## The maximum atomic spin moment and electron affinity of sheets that contain chromium

We consider here 6 sheets that contain chromium, whose maximum atomic spin moment and electron affinity were computed with r2SCAN in VASP and are listed in the table that follows. Before these calculations, the structures were relaxed using rev-vdW-DF2.

| crystal | form | max. spin moment of an atom (μB) | electron affinity (eV) |
|---|---|---|---|
| CrGeTe3 | 2 layers | 3.30 | 4.558 |
| CrSiTe3 | single layer | 3.30 | 4.308 |
| CrAgP2Se6 | 2 layers | 3.08 | 4.612 |
| CrSBr | 2 layers | 3.05 | 5.487 |
| CrBr3 | single layer | 3.04 | 4.790 |
| CrPS4 | 2 layers | 2.97 | 4.883 |

A larger electron affinity tends to go with a smaller maximum atomic spin moment in this table. Compare CrSBr with CrBr3: the electron affinity is larger for CrSBr (5.487 eV, against 4.790 eV), whereas the maximum atomic spin moment is larger (3.05 μB, against 3.04 μB).